**Notes on crystals that contain antimony: band gaps**

We look at 13 crystals that contain antimony in this table. The band gaps were calculated with r2SCAN, using GPAW. The column for mean atomic mass needs no calculation. The formula gives it directly.

```
crystal      structure  mean atomic mass (u)  band gap (eV)
Li3Sb         P6_3/mmc                  35.6           0.86
Al4SbAs2P          I-4                  51.3           1.41
Cu3SbS4             P1                  55.1           0.00
Li2AgSbBr6       Fm-3m                  72.3           1.00
Ga2SbP           P-4m2                  73.0           0.55
Al2Ga2Sb3As         Pm                  79.2           0.56
Ga2SbAs          P-6m2                  84.0           0.00
Ga2SbAs         Pmn2_1                  84.0           0.16
BaCdSbF         P4/nmm                  97.6           0.58
BaZrNi2Sb2         R3m                  98.2           0.00
Ga2In2Sb3As       Pmm2                 101.2           0.00
La2ZnAgSb4       P-4m2                 117.3           0.00
RuSb4           P2_1/c                 117.6           0.00
```

Compare the mean atomic mass with the band gap. On the whole, a higher mean atomic mass comes with a smaller band gap. Compare BaCdSbF with Cu3SbS4. The mean atomic mass is 97.6 u for BaCdSbF and 55.1 u for Cu3SbS4. By the tendency, you would expect the opposite of what we find: the band gap of BaCdSbF is larger, 0.58 eV against 0.00 eV. The mean atomic mass of BaCdSbF is 97.6 u, that of BaZrNi2Sb2 is 98.2 u. These are close. Yet the band gap is 0.58 eV for BaCdSbF and 0.00 eV for BaZrNi2Sb2.